**Results for band gaps of crystals of two elements**

For 8 crystals of two elements, the band gaps were calculated with AK13 using VASP, and the values are given below. Prior to these calculations, all structures were relaxed with HSE06+D3. Unlike the other columns, the mean atomic mass follows directly from the formula.

```
crystal,structure,band gap (eV),mean atomic mass (u)
MoSe2,R3m,1.299,85
WS2,P6_3/mmc,1.539,83
InSe,R3m,1.638,97
Te2C,P4_2/mnm,1.694,89
SiS2,CdI2 type,2.349,31
CS2,rutile,3.563,25
CO2,rutile,8.417,15
CO2,Pnma,8.528,15
```

Of all entries, CO2 (Pnma) has the largest band gap, at 8.528 eV, while MoSe2 has the smallest, at 1.299 eV. Where the band gap is larger, the mean atomic mass is mostly lower. Against the trend, a larger band gap is found for InSe than for MoSe2 (1.638 eV and 1.299 eV), whereas the mean atomic mass of InSe is higher: 97 u, compared with 85 u. Averaged over the 4 crystals that contain carbon, the band gap is 5.551 eV, while the remaining crystals average 1.706 eV.